# Computed electron affinity and surface energy relative to the bulk and H2 in a set of films that contain tin

Listed here are 9 films that contain tin together with their electron affinity and surface energy relative to the bulk and H2. The values were computed with PBEsol in GPAW.

```
crystal        crystal structure              film  electron affinity (eV)  surface energy against bulk and H2 (J/m²)
Si2Sn(101)              I4_1/amd   8.0 Å, H-capped                    3.74                                       0.22
SiGeSn(100)                 C2/m  18.7 Å, H-capped                    4.08                                       0.45
Si4GeSn(010)                  Cm   4.0 Å, H-capped                    3.04                                       0.23
Si5Sn(100)                 I-4m2   4.0 Å, H-capped                    3.29                                       0.20
GeSn(0001)                  R-3m   7.1 Å, H-capped                    4.46                                       0.41
Ge2SnC3(010)                Imm2   5.0 Å, H-capped                    1.93                                      -0.26
Si2Ge3Sn(010)               Imm2   6.1 Å, H-capped                    3.35                                       0.27
SiSn(010)                   Amm2  16.9 Å, H-capped                    3.73                                       0.36
SnC(10-10)              wurtzite  15.4 Å, H-capped                    2.92                                      -0.16
```

In general, the surface energy relative to the bulk and H2 is higher where the electron affinity is larger. Against the tendency, Si2Sn(101) shows a larger electron affinity than Si2Ge3Sn(010) (3.74 eV against 3.35 eV) together with a lower surface energy relative to the bulk and H2 (0.22 J/m² against 0.27 J/m²).